# Crystals of space group R3m, elastic constant C12 and formation energy from calculation

We report calculated elastic constant C12 and formation energy for 10 crystals of space group R3m. Calculations used SevenNet-0 in SevenNet 0.13.0.

```
crystal    C12 (GPa)  formation energy (eV/atom)
BaZrO2        101.65                      -2.379
ScZn3InO6     133.01                      -1.935
YSc2Al2N5     193.00                      -1.484
CuSbSeO        84.54                      -0.450
GaIn4AsP4      37.68                      -0.236
TiRuCN        342.76                      -0.508
Sc2Cd3O6      111.54                      -2.111
K5AuCS          8.94                      -0.089
Al2SbAs        39.47                      -0.316
FeAuSe2        25.42                      -0.072
```

Crystals with a higher elastic constant C12 tend to have a lower formation energy. TiRuCN deviates from this trend: its elastic constant C12 (342.76 GPa) exceeds that of BaZrO2 (101.65 GPa), yet its formation energy (-0.508 eV/atom) is higher than that of BaZrO2 (-2.379 eV/atom). The elastic constant C12 of TiRuCN, 342.76 GPa, is the maximum of the set. The minimum, 8.94 GPa, belongs to K5AuCS.